### Calculated net spin moment per atom and density of states near the Fermi level of films that contain iron

We calculated the net spin moment per atom and density of states near the Fermi level of 12 films that contain iron with PBEsol, using the unnamed plane-wave code, and list them in the following table.

```
crystal         crystal structure                     film  net moment per atom (μB)  DOS within 0.2 eV of the Fermi level (states/eV per atom)
V2AlFe3(101)                    –  11 Å, Fe at the surface                     0.128                                                        0.7
Al5FeCu4(010)                C2/m                    4.0 Å                     0.145                                                        0.6
FeCoMoB4(001)                   –  12 Å, Fe at the surface                     0.199                                                        0.4
FeMoSi2(100)                 P2_1                    9.3 Å                     0.261                                                        0.8
Sr2FeO3(010)                 Immm                    7.6 Å                     0.500                                                        0.4
Sr3Fe2O5(010)                Immm                    5.7 Å                     0.691                                                        0.5
Fe2CoNiB2(110)               Fmm2                    5.3 Å                     0.923                                                        0.8
MnFe2Ni9(0001)              P-3m1                   12.1 Å                     1.209                                                        0.9
FeCo2Ni3(110)                P4mm                    5.2 Å                     1.420                                                        1.4
Fe2Co4Ni(100)                C2/m                    9.9 Å                     1.793                                                        1.1
Fe4Ni(100)                   C2/m                    5.7 Å                     2.297                                                        1.1
MnFe2Co2(010)                Imm2                    3.5 Å                     2.464                                                        1.3
```

- Crystals with a higher density of states near the Fermi level tend to have a larger net spin moment per atom as well.
- Compared with Sr2FeO3(010), V2AlFe3(101) has a higher density of states near the Fermi level (0.7 states/eV per atom versus 0.4 states/eV per atom) and yet a smaller net spin moment per atom (0.128 μB versus 0.500 μB).
- The comparison of FeMoSi2(100) with Sr3Fe2O5(010) also runs against the tendency. FeMoSi2(100) has a higher density of states near the Fermi level, 0.8 states/eV per atom compared with 0.5 states/eV per atom, while its net spin moment per atom, 0.261 μB, is smaller than that of Sr3Fe2O5(010), 0.691 μB.
- For the 5 crystals that contain nickel, the mean density of states near the Fermi level comes to 1.1 states/eV per atom. The other crystals average 0.7 states/eV per atom.